## Crystals that contain tellurium: calculated effective electron mass and effective hole mass

This table gathers calculated values of effective electron mass and effective hole mass for 10 crystals that contain tellurium. The calculations used GLLB-SC and were run in GPAW. The crystal structures were relaxed beforehand with rev-vdW-DF2. We list the mean atomic mass for reference. It follows from the formula.

```json
[
  {"crystal": "GeBi2Sb2Te7 (P-3m1)", "electron mass (mₑ)": 0.13, "mean atomic mass (u)": 135.61, "hole mass (mₑ)": 0.08},
  {"crystal": "GeBiSbTe4 (P2_1/m)", "electron mass (mₑ)": 0.14, "mean atomic mass (u)": 130.54, "hole mass (mₑ)": 0.08},
  {"crystal": "WTeSe (Pnnm)", "electron mass (mₑ)": 0.44, "mean atomic mass (u)": 130.14, "hole mass (mₑ)": 0.52},
  {"crystal": "W2Te3Se (P-6m2)", "electron mass (mₑ)": 0.44, "mean atomic mass (u)": 138.24, "hole mass (mₑ)": 0.59},
  {"crystal": "WMoTe4 (P-6m2)", "electron mass (mₑ)": 0.47, "mean atomic mass (u)": 131.70, "hole mass (mₑ)": 0.52},
  {"crystal": "Ge2Sn2TeSe2S (Pm)", "electron mass (mₑ)": 0.49, "mean atomic mass (u)": 87.54, "hole mass (mₑ)": 0.38},
  {"crystal": "W2Te3Se (Pmm2)", "electron mass (mₑ)": 0.51, "mean atomic mass (u)": 138.24, "hole mass (mₑ)": 0.52},
  {"crystal": "Mo4Te2Se3S3 (Pm)", "electron mass (mₑ)": 0.58, "mean atomic mass (u)": 81.01, "hole mass (mₑ)": 1.22},
  {"crystal": "WMoTe3Se (Pmm2)", "electron mass (mₑ)": 0.59, "mean atomic mass (u)": 123.59, "hole mass (mₑ)": 0.66},
  {"crystal": "WMo3Te6Se2 (Pmm2)", "electron mass (mₑ)": 0.66, "mean atomic mass (u)": 116.27, "hole mass (mₑ)": 0.70}
]
```

Crystals with a larger effective electron mass tend to have a larger effective hole mass as well. Compare Ge2Sn2TeSe2S and W2Te3Se (P-6m2): the effective electron mass is larger for Ge2Sn2TeSe2S (0.49 mₑ against 0.44 mₑ), while the effective hole mass of Ge2Sn2TeSe2S is smaller (0.38 mₑ against 0.59 mₑ). For Mo4Te2Se3S3 and WMoTe3Se, the effective electron mass is almost the same (0.58 mₑ and 0.59 mₑ), while the effective hole mass differs markedly (1.22 mₑ and 0.66 mₑ). On average, the effective hole mass is 0.18 mₑ for the 3 crystals that contain germanium and 0.68 mₑ for the others.